# Table of volume per atom and density for crystals of space group P-62m that contain antimony

The following table contains calculated volume per atom and density for 6 crystals of space group P-62m that contain antimony. The calculations were done with PET-OMAD-S in UPET. The mean atomic mass follows from the formula alone and is not a result of the calculations.

```
crystal    volume per atom (Å³)  density (g/cm³)  mean atomic mass (u)
SrSb                     36.068              4.8                   105
CaHgSb                   26.795              7.5                   121
Hf3Sb2S3                 22.200              8.2                   109
Sc6FeSb2                 21.047              5.0                    63
Re3Sb2S3                 17.710             10.5                   112
Zr3Fe4Sb2                16.399              8.3                    82
```

SrSb has the largest volume per atom in the table, at 36.068 Å³, while the smallest volume per atom, 16.399 Å³, belongs to Zr3Fe4Sb2. The volume per atom and the density mostly move in opposite directions in this table: a larger volume per atom usually goes with a lower density.

For CaHgSb and Sc6FeSb2, the trend is reversed: CaHgSb has the larger volume per atom of the two (26.795 Å³ and 21.047 Å³), but the density of CaHgSb (7.5 g/cm³) is higher than that of Sc6FeSb2 (5.0 g/cm³). Even with a larger volume per atom, CaHgSb is denser than Sc6FeSb2. The reason is the mean atomic mass, which is 121 u for CaHgSb and 63 u for Sc6FeSb2.